The following table gathers calculated surface energy and mean nearest-neighbour distance for 15 films with (11-20) faces. The calculations were performed in UPET at the PET-MAD-S 1.6 level.

```
crystal            crystal structure    film  surface energy (J/m²)  mean nearest-neighbour distance (Å)
GaAlN2(11-20)                    R3m   7.8 Å                   2.25                                1.853
WMoB4(11-20)                     R3m   9.0 Å                   2.97                                1.900
In2AsN(11-20)                   P3m1   5.8 Å                   0.50                                2.233
Li2BrCl(11-20)                  P3m1   8.0 Å                   0.21                                2.347
Mg2ZnS3(11-20)                 P-3m1   7.3 Å                   0.79                                2.366
AlGa2As3(11-20)                 P3m1   6.1 Å                   0.78                                2.438
CaLiGaAs2(11-20)                P3m1   4.2 Å                   0.60                                2.490
NbAlMo(11-20)                   P3m1   4.5 Å                   2.30                                2.533
Ga3Sb2As(11-20)                 P3m1   8.5 Å                   0.55                                2.540
Zn2HgTe2Se(11-20)               P3m1   8.6 Å                   0.22                                2.565
Al6Ag(11-20)                     R-3  11.3 Å                   1.09                                2.757
Ca2P(11-20)                     R-3m  18.7 Å                   0.82                                2.790
BaAgAs(11-20)               P6_3/mmc   9.1 Å                   0.77                                2.803
InAg(11-20)                  WC type   6.4 Å                   0.56                                2.811
SrHfBiSb(11-20)                  R3m   4.3 Å                   0.59                                2.938
```

The mean nearest-neighbour distance ranges from 1.853 Å for GaAlN2(11-20) to 2.938 Å for SrHfBiSb(11-20). Within this table, the surface energy and the mean nearest-neighbour distance show no clear relation to one another.